# Density and volume per atom across crystals that contain selenium

Below you'll find density and volume per atom for 9 crystals that contain selenium. These are calculated values. I used MACE with MACE-MPA-0.

```
crystal             density (g/cm³)  volume per atom (Å³)
MgSnSeC (Pmm2)                  4.7                20.582
NaGaTeSe (P4mm)                 5.1                24.234
Cr2CdSe4 (spinel)               5.5                23.162
ZrSeO (I-4m2)                   4.9                20.957
In2CdTe2Se2 (Fmm2)              5.3                33.918
Zn2CdSe2S (Cm)                  4.9                24.399
Y3BiSe2O4 (Amm2)                6.3                18.253
InTlSe2 (I4/mcm)                6.6                30.189
ZrHfSe4 (R-3m)                  7.4                21.997
```

The largest volume per atom in the table belongs to In2CdTe2Se2 (33.918 Å³). The smallest belongs to Y3BiSe2O4 (18.253 Å³). There is no clear trend between volume per atom and density in these crystals.

Density is mass per atom over volume per atom. I use u and Å³, and multiply by 1.6605 to get g/cm³. Group the crystals by whether they contain cadmium. The 3 that do have a mean volume per atom of 27.160 Å³. The others come to 22.702 Å³.